Calculated gap between filled and empty levels and defect formation energy of point defects in crystals that contain magnesium

The gap between filled and empty levels and defect formation energy listed here for 12 point defects in crystals that contain magnesium are calculated values. We obtained them with PBE in GPAW 26.7.0.

```
crystal,crystal structure,defect,gap between filled and empty levels (eV),defect formation energy (eV)
Mg3PN,Pnma,"H interstitial, cell of 41 atoms",0.000,1.60
MgZn3Se2S2,P3m1,"Se interstitial, cell of 33 atoms",1.478,1.95
La3Mg3Ga2Tl,P3,"Ga vacancy (next to 3 La and 6 Mg), cell of 26 atoms",0.000,2.08
MgGeP2,I-42d,"P vacancy, cell of 31 atoms",0.000,2.08
LiMgH3,R3c,"Li-on-Mg antisite, cell of 70 atoms",0.000,2.27
Mg2Zn2CdO5,R3m,"Zn interstitial, cell of 31 atoms",0.504,2.54
Mg3ZnO4,P-6m2,"Zn-on-Mg antisite (site 1 of 2), cell of 32 atoms",1.884,2.57
MgZnSe2,P3m1,"Se-on-Zn antisite, cell of 36 atoms",1.006,2.94
MgCl2,P4_2/mnm,"Mg interstitial, −1% biaxial strain in the (001) plane, cell of 25 atoms",1.794,3.04
MgZn3O4,R3m,"Zn interstitial, cell of 33 atoms",0.000,3.68
Mg4TeSe3,R3m,"Se vacancy (site 1 of 3), −3% biaxial strain in the (0001) plane, cell of 31 atoms",1.182,3.98
Mg2SiSnN4,I-4,"Si vacancy, cell of 31 atoms",0.000,11.32
```

The defect formation energy and the gap between filled and empty levels do not follow each other in any clear way here. The highest defect formation energy here is that of the Si vacancy in Mg2SiSnN4, 11.32 eV, and the lowest is that of the H interstitial in Mg3PN, 1.60 eV. The Zn interstitial in Mg2Zn2CdO5 (2.54 eV) and the Zn-on-Mg antisite in Mg3ZnO4 (2.57 eV) are close in defect formation energy, but their gaps between filled and empty levels differ clearly, at 0.504 eV and 1.884 eV. Keep in mind that the defects are neutral and that their energies refer to exchange of atoms with the pure elements.